**Computed minimum direct gaps for crystals of 5 elements**

This table collects LDA results for the minimum direct gaps of 8 crystals of 5 elements. I performed the calculations with Quantum ESPRESSO 7.5. The structures used here had been relaxed beforehand with r2SCAN+D3(BJ), a different method. The mean atomic mass is taken from the formula of each crystal and does not come from the computations.

| crystal | structure | minimum direct gap (eV) | mean atomic mass (u) |
|---|---|---|---|
| PH2C8OF3 | P-1 | 1.53 | 13 |
| PH2C8SF3 | P-1 | 1.68 | 15 |
| PH2SeC8F3 | P-1 | 1.51 | 18 |
| H2C5S2BrN2 | P2_1/c | 1.27 | 20 |
| PTeH2C8F3 | P-1 | 1.14 | 21 |
| HC5SIO | P2_1/c | 0.96 | 26 |
| HgH4C3NCl2 | P-1 | 2.55 | 30 |
| HgH4C3I2N | P-1 | 2.11 | 46 |

I find the largest minimum direct gap for HgH4C3NCl2 and the smallest for HC5SIO, at 2.55 eV and 0.96 eV respectively. No consistent trend links the mean atomic mass to the minimum direct gap among these crystals. The mean minimum direct gap is 1.98 eV for the 3 crystals that contain nitrogen and 1.36 eV for those that do not.